Crystals that contain platinum compared by density of states near the Fermi level and elastic constant C13

Calculations with PBE+D3(BJ), run in VASP 6.6.1, provide the density of states near the Fermi level and elastic constant C13 of the 6 crystals that contain platinum in the table below. The formula alone fixes the mean atomic mass, so this column does not depend on the calculations.

| crystal | structure | DOS within 0.2 eV of the Fermi level (states/eV per atom) | mean atomic mass (u) | C13 (GPa) |
|---|---|---|---|---|
| HfPtSe3S | P3m1 | 0.106 | 107.1 | 16.17 |
| PtIrO4 | P-3m1 | 0.445 | 75.2 | 23.71 |
| TiPtSe3S | P3m1 | 0.310 | 85.3 | 24.78 |
| Pt3Te2 | I4/mmm | 0.408 | 168.1 | 30.06 |
| PtPb2 | I4/mmm | 0.606 | 203.2 | 42.22 |
| PtSe2 | CdI2 type | 0.245 | 117.7 | 42.91 |

The elastic constant C13 and the mean atomic mass tend to rise together: a higher elastic constant C13 usually comes with a higher mean atomic mass. The tendency does not hold for PtIrO4 and HfPtSe3S. Although PtIrO4 has a higher elastic constant C13 (23.71 GPa against 16.17 GPa), its mean atomic mass is lower than that of HfPtSe3S (75.2 u against 107.1 u). Compare PtPb2 and PtSe2: the elastic constant C13 is 42.22 GPa and 42.91 GPa, nearly equal, while the mean atomic mass is 203.2 u and 117.7 u.